## Computed values of density of states near the Fermi level and work function for films with (010) faces

The table below lists the density of states near the Fermi level and work function of 14 films with (010) faces. All values were calculated with PBEsol using Quantum ESPRESSO 7.5.

| crystal | crystal structure | film | DOS within 0.2 eV of the Fermi level (states/eV per atom) | work function (eV) |
|---|---|---|---|---|
| CoIr2Ru(010) | Cm | 4.0 Å | 1.597 | 4.8 |
| VNi2(010) | Immm | 7.0 Å | 1.267 | 4.6 |
| Ti9Se2(010) | Pbam | 23.0 Å | 1.229 | 3.9 |
| FeNiPd(010) | Imm2 | 5.3 Å | 1.203 | 4.6 |
| Hf2NiCu(010) | Amm2 | 9.7 Å | 0.967 | 3.8 |
| TaNbW2Si8(010) | Cmm2 | 4.0 Å | 0.910 | 4.5 |
| HfTiV2S4(010) | – | 12 Å, Hf at the surface | 0.674 | 3.6 |
| TaNbB2(010) | Amm2 | 6.5 Å | 0.660 | 4.2 |
| Ag3O4(010) | – | 9 Å, O at the surface | 0.606 | 6.1 |
| Ni2SiGe(010) | Pmc2_1 | 11.2 Å | 0.497 | 4.5 |
| CoNiSi2(010) | Pmc2_1 | 11.5 Å | 0.493 | 4.3 |
| Al2SbAs(010) | Cm | 7.9 Å | 0.369 | 4.5 |
| Al3Ag(010) | R-3m | 8.7 Å | 0.359 | 4.1 |
| CoPtSi2(010) | – | 12 Å, Pt at the surface | 0.307 | 4.8 |

When the entries are compared, no systematic connection is found between the work function and the density of states near the Fermi level.